Films that contain germanium with their calculated work function and density of states near the Fermi level

The table lists the work function and density of states near the Fermi level of 14 films that contain germanium. All values were calculated with PBE in Quantum ESPRESSO.

```
crystal           crystal structure    film  work function (eV)  DOS within 0.2 eV of the Fermi level (states/eV per atom)
GeSnC2(11-20)                   R3m   6.8 Å               4.230                                                       0.19
ZnAuGe2(100)                 Pmn2_1   8.0 Å               4.554                                                       0.34
Mo3Si4Ge2(001)                 C2/m  18.6 Å               4.521                                                       0.35
GePb2C(11-20)                   R3m   8.2 Å               3.796                                                       0.37
Ge3Sn4(001)                    C2/m  12.3 Å               4.147                                                       0.43
Si2GeC(100)                  Pmn2_1   5.2 Å               4.779                                                       0.45
CoNiSiGe(001)                  P2_1   9.2 Å               4.451                                                       0.48
Ti2SiGe3(100)                    C2   8.7 Å               4.216                                                       0.56
Ni2SiGe(010)                 Pmc2_1   5.8 Å               4.324                                                       0.64
Zr2SiGe(010)                 P2_1/m   3.9 Å               3.880                                                       0.69
CoGe(110)                      C2/m   7.1 Å               4.670                                                       0.76
NbWSi2Ge2(010)                 Amm2   4.7 Å               4.447                                                       0.96
Co2NiSiGe(11-20)              P-6m2   7.6 Å               4.766                                                       1.10
VMoGe4(010)                  P2_1/m   3.4 Å               4.443                                                       1.26
```

Among these crystals, Si2GeC(100) has the largest work function (4.779 eV) and GePb2C(11-20) the smallest work function (3.796 eV). No clear trend links the densities of states near the Fermi level to the work functions in these data. Si2GeC(100) and Co2NiSiGe(11-20) have nearly the same work function, 4.779 eV and 4.766 eV, but clearly different densities of states near the Fermi level: 0.45 states/eV per atom and 1.10 states/eV per atom. Splitting the table helps here. The 3 crystals that contain cobalt have a mean work function of 4.629 eV, the others one of 4.303 eV.